### Lattice parameter a and band gap computed for crystals of space group P321 that contain chlorine

We calculated the lattice parameter a and band gap of 6 crystals of space group P321 that contain chlorine with PBEsol, using VASP 6.6.1, and the results are collected in the following table.

| crystal | a (Å) | band gap (eV) |
|---|---|---|
| CaH12Cl2O6 | 7.74 | 5.066 |
| Cs3Bi2Cl9 | 7.59 | 2.999 |
| Cs3Sb2Cl9 | 7.54 | 2.160 |
| Rb3Sb2Cl9 | 7.53 | 2.228 |
| K3Sb2Cl9 | 7.51 | 2.317 |
| LiAg2Cl6 | 6.26 | 0.000 |

Among the crystals considered, CaH12Cl2O6 has the largest lattice parameter a (7.74 Å) and LiAg2Cl6 the smallest (6.26 Å). Crystals with a larger lattice parameter a tend to have a larger band gap as well. Not all crystals follow this pattern. The lattice parameter a is larger for Cs3Sb2Cl9 (7.54 Å) than for K3Sb2Cl9 (7.51 Å), whereas the band gap of Cs3Sb2Cl9 (2.160 eV) is smaller than that of K3Sb2Cl9 (2.317 eV). Replacing one element by the next member of its group raises the lattice parameter a each time: K3Sb2Cl9 7.51 Å, Rb3Sb2Cl9 7.53 Å, Cs3Sb2Cl9 7.54 Å.